For 9 crystals that contain gallium, the density and volume per atom were calculated at the PBE level using VASP 6.6.1. The results are collected in the following table. The mean atomic mass is not a result of the calculations. It follows directly from the chemical formula.

```
crystal                     density (g/cm³)  volume per atom (Å³)  mean atomic mass (u)
GaBTe3 (P4mm)                           4.2                  36.3                  92.7
CrGaPd3 (cubic perovskite)              7.6                  19.3                  88.2
Ga3Bi2N3 (R-3m)                         5.7                  24.2                  83.6
Ga3BSb2 (P-3m1)                         6.2                  20.8                  77.2
GaB3Sb4 (P3m1)                          5.9                  20.9                  73.6
Ga3InN (Pm-3m)                          6.3                  17.8                  67.6
Ga3InP4 (P-43m)                         4.2                  22.2                  56.0
Ga2C3 (P-3m1)                           5.1                  11.4                  35.1
GaAl3N4 (P4/mmm)                        4.9                   8.8                  25.8
```

Reading down the volume per atom column, the largest value is that of GaBTe3, 36.3 Å³, and the smallest value is that of GaAl3N4, 8.8 Å³. A larger volume per atom mostly goes with a higher mean atomic mass in this table.

The trend does not hold for every pair. Ga3InP4 has the larger volume per atom (22.2 Å³ against 19.3 Å³), yet its mean atomic mass is lower than that of CrGaPd3 (56.0 u against 88.2 u). Of the crystals in the table, 3 contain boron. Their mean volume per atom is 26.0 Å³, against 17.3 Å³ for the others.

As a rule, PBE gives slightly larger volumes than measured and hence slightly lower densities.